### Table of substitution energy, change in volume per atom, maximum gap near the Fermi level and distance to the site's neighbours for gallium-doped crystals

This table contains calculated values of substitution energy, change in volume per atom, maximum gap near the Fermi level and distance to the site's neighbours for 11 gallium-doped crystals. The calculations used PBEsol and were carried out in the unnamed plane-wave code.

<table>
<tr><th>crystal</th><th>crystal structure</th><th>defect</th><th>substitution energy (eV)</th><th>change in volume (%)</th><th>max. gap near the Fermi level (eV)</th><th>mean distance to neighbours (Å)</th></tr>
<tr><td>Al6InSb7</td><td>R3m</td><td>Ga-doped, cell of 56 atoms</td><td>-0.2</td><td>-0.70</td><td>0.86</td><td>2.6363</td></tr>
<tr><td>ZnAg2GeTe4</td><td>I-4</td><td>Ga-doped, cell of 32 atoms</td><td>-0.5</td><td>-0.38</td><td>0.34</td><td>2.6259</td></tr>
<tr><td>CdSiAs2</td><td>I-42d</td><td>Ga-doped, cell of 40 atoms</td><td>0.6</td><td>-0.08</td><td>0.45</td><td>2.5244</td></tr>
<tr><td>Al8SbAs7</td><td>C2</td><td>Ga-doped, cell of 32 atoms</td><td>0.2</td><td>-0.07</td><td>1.19</td><td>2.4957</td></tr>
<tr><td>Al2In5P7</td><td>R3m</td><td>Ga-doped, cell of 42 atoms</td><td>0.4</td><td>-0.01</td><td>0.98</td><td>2.4247</td></tr>
<tr><td>CdSiP2</td><td>I-42d</td><td>Ga-doped, cell of 32 atoms</td><td>0.7</td><td>0.78</td><td>1.22</td><td>2.3381</td></tr>
<tr><td>ZnCu2GeS4</td><td>I-42m</td><td>Ga-doped, cell of 40 atoms</td><td>-0.7</td><td>0.00</td><td>0.48</td><td>2.2854</td></tr>
<tr><td>BaIn2O4</td><td>P2_1/m</td><td>Ga-doped, cell of 28 atoms</td><td>-0.3</td><td>-1.93</td><td>2.19</td><td>2.0778</td></tr>
<tr><td>Ca2Sn3O8</td><td>C2/m</td><td>Ga-doped, cell of 26 atoms</td><td>1.7</td><td>-1.91</td><td>2.63</td><td>2.0084</td></tr>
<tr><td>AlAgO2</td><td>R-3m</td><td>Ga-doped, cell of 28 atoms</td><td>3.0</td><td>1.24</td><td>1.40</td><td>1.9850</td></tr>
<tr><td>SiO2</td><td>C222_1</td><td>Ga-doped, cell of 36 atoms</td><td>5.8</td><td>3.12</td><td>5.30</td><td>1.8150</td></tr>
</table>

Crystals with a larger maximum gap near the Fermi level mostly have a smaller distance to the site's neighbours. Ga-doped Al8SbAs7 and Ga-doped ZnCu2GeS4 deviate from this tendency. Ga-doped Al8SbAs7 has the larger maximum gap near the Fermi level of the two (1.19 eV against 0.48 eV), yet its distance to the site's neighbours is larger than that of Ga-doped ZnCu2GeS4 (2.4957 Å against 2.2854 Å). Defect energies are for neutral defects and for atoms exchanged with the pure elements.